## Table of surface energy and work function for films with (110) faces

Below are the surface energy and work function for 11 films with (110) faces. All values come from PBEsol calculations that I ran in GPAW.

```
crystal	crystal structure	film	surface energy (J/m²)	work function (eV)
Ta2V(110)	I4/mmm	9.0 Å	2.58	4.82
Ta2VC3(110)	I4/mmm	6.5 Å	1.73	3.76
Mn2FeNi(110)	P4mm	3.5 Å	3.12	4.53
YNiBi(110)	half-Heusler	9.0 Å	1.29	3.56
TaRe2(110)	I4/mmm	8.9 Å	3.03	4.83
YN(110)	rock salt	8.6 Å	2.49	2.69
Li3Ag(110)	Fm-3m	9.1 Å	0.64	3.28
Li2CdAg(110)	F-43m	4.6 Å	0.77	3.55
LuZnInNi(110)	F-43m	6.9 Å	1.23	3.99
CoNi3B2(110)	Fmm2	7.2 Å	2.82	4.96
Mn2AuIr(110)	P4/mmm	4.0 Å	2.00	4.79
```

Sorting the table by work function puts most crystals in a similar order by surface energy, so a larger work function usually means a higher surface energy. I find that LuZnInNi(110) and YN(110) break the tendency. LuZnInNi(110) has the larger work function (3.99 eV to 2.69 eV), while its surface energy, 1.23 J/m², is lower than that of YN(110), 2.49 J/m².

Mn2FeNi(110) has the highest surface energy in the table, at 3.12 J/m², and Li3Ag(110) the lowest surface energy, at 0.64 J/m². A close match in work function does not mean a close match in surface energy. TaRe2(110) (4.83 eV) and Mn2AuIr(110) (4.79 eV) show this, with surface energies of 3.03 J/m² and 2.00 J/m².